Using the chgnet package with CHGNet 0.3.0, we calculated the density, Debye temperature and mean nearest-neighbour distance of 14 crystals of two elements, and the results are collected in the table.

| crystal | structure | density (g/cm³) | elastic Debye temperature (K) | mean nearest-neighbour distance (Å) |
|---|---|---|---|---|
| NbCo3 | Cu3Au type | 9.2 | 376.7 | 2.58 |
| LuIn3 | Cu3Au type | 8.8 | 92.5 | 3.26 |
| PtSi2 | Pnnm | 8.6 | 241.4 | 2.40 |
| Si3N4 | I-43d | 3.4 | 931.3 | 1.76 |
| MgF2 | Pbcn | 3.1 | 531.2 | 2.00 |
| Gd2O3 | P-3m1 | 8.3 | 312.8 | 2.33 |
| Na3P | P6_3/mmc | 1.8 | 261.0 | 2.88 |
| HfCo | CsCl type | 12.5 | 156.9 | 2.74 |
| HfCd2 | cubic Laves | 10.6 | 202.7 | 2.98 |
| HfCo2 | cubic Laves | 12.2 | 235.5 | 2.57 |
| GeO2 | P4_12_12 | 3.8 | 305.0 | 1.76 |
| TaSi2 | P6_222 | 8.9 | 268.6 | 2.58 |
| TmMg3 | Cu3Au type | 4.0 | 200.3 | 3.28 |
| Ga2O3 | R-3 | 5.9 | 492.2 | 1.94 |

Crystals with a higher Debye temperature mostly have a smaller mean nearest-neighbour distance, though there are exceptions. NbCo3 and PtSi2 run against this tendency: NbCo3 has the higher Debye temperature of the two (376.7 K against 241.4 K), yet its mean nearest-neighbour distance is larger (2.58 Å against 2.40 Å). Also against the trend: MgF2 has a higher Debye temperature than GeO2 (531.2 K vs. 305.0 K) but a larger mean nearest-neighbour distance (2.00 Å vs. 1.76 Å). The 3 crystals that contain silicon have a mean Debye temperature of 480.4 K, the others one of 287.9 K. At 931.3 K, the Debye temperature of Si3N4 is the highest listed. LuIn3 sits at the other end with 92.5 K.